# Table: density of states near the Fermi level and Fermi velocity of crystals of space group I4/mmm

Calculated density of states near the Fermi level and Fermi velocity for 9 crystals of space group I4/mmm are tabulated here. Method: LDA, program: FLEUR. Before these runs, all structures were relaxed using r2SCAN. The mean atomic mass follows directly from the formula and is not a calculated value.

| crystal | DOS within 0.2 eV of the Fermi level (states/eV per atom) | mean atomic mass (u) | mean Fermi velocity (×10⁵ m/s) |
|---|---|---|---|
| AlNi2 | 0.629 | 48.1 | 3.8 |
| Ti2Cu | 0.648 | 53.1 | 3.2 |
| Ti2Pd | 0.655 | 67.4 | 4.1 |
| Cr2In | 0.927 | 72.9 | 2.8 |
| Zr2Ag | 0.645 | 96.8 | 4.1 |
| Cu3Pb | 0.290 | 99.5 | 8.8 |
| Zr2Au | 0.551 | 126.5 | 4.2 |
| TaPd2 | 0.531 | 131.3 | 4.0 |
| GaAu2 | 0.319 | 154.6 | 10.0 |

Of all entries, GaAu2 has the highest Fermi velocity at 10.0 ×10⁵ m/s, while Cr2In has the lowest at 2.8 ×10⁵ m/s. In most cases a higher density of states near the Fermi level comes with a lower Fermi velocity. The comparison between Ti2Pd and AlNi2 breaks the pattern. The density of states near the Fermi level is 0.655 states/eV per atom for Ti2Pd and 0.629 states/eV per atom for AlNi2, but the Fermi velocity of Ti2Pd, 4.1 ×10⁵ m/s, is higher than the 3.8 ×10⁵ m/s found for AlNi2.